### Calculated mean nearest-neighbour distance, effective electron mass, density and minimum direct gap of crystals that contain mercury

This table summarizes mean nearest-neighbour distance, effective electron mass, density and minimum direct gap of 9 crystals that contain mercury, as computed at the PBE level with CP2K 2026.2. No conclusion on whether these crystals can be made follows from the calculations, and some have never been made.

| crystal | mean nearest-neighbour distance (Å) | electron mass (mₑ) | density (g/cm³) | minimum direct gap (eV) |
|---|---|---|---|---|
| Zn3Hg2SeS4 (Imm2) | 2.43 | 0.06 | 5.681 | 0.4 |
| MgHg2S3 (I-4m2) | 2.55 | 0.07 | 5.562 | 0.4 |
| MgHgS2 (R3m) | 2.52 | 0.10 | 4.733 | 0.6 |
| Zn3Cd2HgS6 (P3m1) | 2.43 | 0.11 | 4.820 | 0.7 |
| HgHF (half-Heusler) | 2.40 | 0.24 | 8.642 | 1.3 |
| HgSO4 (Pmn2_1) | 1.63 | 0.34 | 5.936 | 1.5 |
| ZrTa2HgO8 (Cm) | 1.98 | 0.78 | 7.941 | 1.7 |
| Na2HgS2 (I4/mmm) | 2.58 | 0.34 | 3.831 | 1.8 |
| CaHgF4 (Cmmm) | 2.30 | 0.61 | 5.117 | 2.5 |

The highest density in the table belongs to HgHF (8.642 g/cm³), the lowest to Na2HgS2 (3.831 g/cm³). A higher density mostly goes with a smaller mean nearest-neighbour distance, though not in every case. For Zn3Hg2SeS4 and CaHgF4, the trend is reversed: 5.681 g/cm³ against 5.117 g/cm³ in density, but 2.43 Å against 2.30 Å in mean nearest-neighbour distance, so the mean nearest-neighbour distance of Zn3Hg2SeS4 is larger. Likewise, MgHg2S3 shows a higher density than Zn3Cd2HgS6 (5.562 g/cm³ versus 4.820 g/cm³), while its mean nearest-neighbour distance (2.55 Å) is larger than that of Zn3Cd2HgS6 (2.43 Å). Among the 6 crystals that contain sulfur, the mean density is 5.094 g/cm³. For all others it is 7.233 g/cm³.